**Data set on crystals that contain nitrogen: minimum direct gaps**

For 8 crystals that contain nitrogen, the minimum direct gaps were computed with HSE06@PBE using GPAW 26.7.0, and the results are collected in the following table. All structures were relaxed beforehand with PBEsol, and these geometries were kept for the present calculations. Mean atomic masses were derived from the formulas and are not outputs of the calculations.

| crystal | mean atomic mass (u) | minimum direct gap (eV) |
|---|---|---|
| KCNO (Pbcm) | 20.3 | 6.24 |
| YAlN2 (R3m) | 36.0 | 3.62 |
| Zr2N2O (I4/mmm) | 45.3 | 3.30 |
| Al2Ga5InN8 (I-4m2) | 39.3 | 2.97 |
| NbNO (I4_1md) | 41.0 | 2.80 |
| Si3Sn3N8 (P-6) | 39.5 | 2.75 |
| TaInN2O (C2/m) | 68.0 | 1.99 |
| Sr3GaN3 (P6_3/m) | 53.5 | 1.63 |

The minimum direct gaps range from 1.63 eV for Sr3GaN3 to 6.24 eV for KCNO. In general, the minimum direct gap is smaller where the mean atomic mass is higher. A counterexample is Zr2N2O, whose mean atomic mass (45.3 u) is higher than that of Si3Sn3N8 (39.5 u) but whose minimum direct gap (3.30 eV) is larger than the value for Si3Sn3N8 (2.75 eV).